### Crystals that contain fluorine compared by mean nearest-neighbour distance, minimum direct gap and density

We calculate the mean nearest-neighbour distance, minimum direct gap and density of 14 crystals that contain fluorine with r2SCAN+D3(BJ), using GPAW, and collect the results in the table below.

```
crystal                    mean nearest-neighbour distance (Å)  minimum direct gap (eV)  density (g/cm³)
LiF (rock salt)                                         2.0022                     10.2              2.7
RbMgF3 (cubic perovskite)                               2.1910                      8.6              4.2
LiF (wurtzite)                                          1.8552                      8.5              2.2
BaF2 (fluorite)                                         2.6766                      7.5              4.9
SF6 (Im-3m)                                             1.5777                      7.2              2.6
CsKF2 (P4/mmm)                                          2.8514                      5.9              3.7
AsF5 (P6_3/mmc)                                         1.7035                      5.8              3.3
CsTlF2 (P4/mmm)                                         2.8820                      3.7              6.5
HgF (I4/mmm)                                            2.1814                      2.7             10.1
CsAgF2 (P4/mmm)                                         2.7301                      2.4              5.5
AuAsF4 (Cmmm)                                           2.1026                      1.5              5.9
BaCuTeF (P4/nmm)                                        2.6555                      1.2              6.4
SrBiS2F (P4/nmm)                                        2.5550                      1.0              5.6
AuBiF4 (Cmmm)                                           2.2854                      0.8              7.1
```

The density and the minimum direct gap run in opposite directions, with a higher density generally going with a smaller minimum direct gap. HgF departs from this trend: its density is higher than that of SrBiS2F (10.1 g/cm³ against 5.6 g/cm³), yet its minimum direct gap is larger (2.7 eV against 1.0 eV). Of all crystals listed, LiF (rock salt) shows the largest minimum direct gap, at 10.2 eV, while AuBiF4 shows the smallest, at 0.8 eV.